Using MACE-MPA-0 in MACE, we computed the maximum zone-centre phonon frequency without LO shift, formation energy, density and volume per atom of 8 crystals of three elements. The table summarizes these results.

```
crystal    structure  max. phonon at Γ, no LO shift (cm⁻¹)  formation energy (eV/atom)  density (g/cm³)  volume per atom (Å³)
Ca4As2O       I4/mmm                                399.48                       -1.76              3.3                 23.27
TiMoC2        P4/mmm                                510.97                       -0.44              6.8                 10.28
Au3Pd5Sn8         Pm                                193.37                       -0.39              9.8                 21.88
VAlB4           Pmmm                                862.50                       -0.37              4.1                  8.09
MnCo5Pt2      I4/mmm                                230.71                       -0.08             12.2                 12.55
InSbS4          Cmmm                                310.63                       -0.08              4.2                 24.17
HfSi2C3         P3m1                                764.60                       -0.02              6.0                 12.43
Co3Ni8Pt        C2/m                                275.57                        0.00             10.2                 11.44
```

MnCo5Pt2 has the highest density in the table, at 12.2 g/cm³. Ca4As2O has the lowest, at 3.3 g/cm³. A higher maximum zone-centre phonon frequency without LO shift usually goes with a lower density in this set. TiMoC2 and InSbS4 run against this trend. TiMoC2 has the higher maximum zone-centre phonon frequency without LO shift (510.97 cm⁻¹ against 310.63 cm⁻¹). Yet its density is higher (6.8 g/cm³ against 4.2 g/cm³).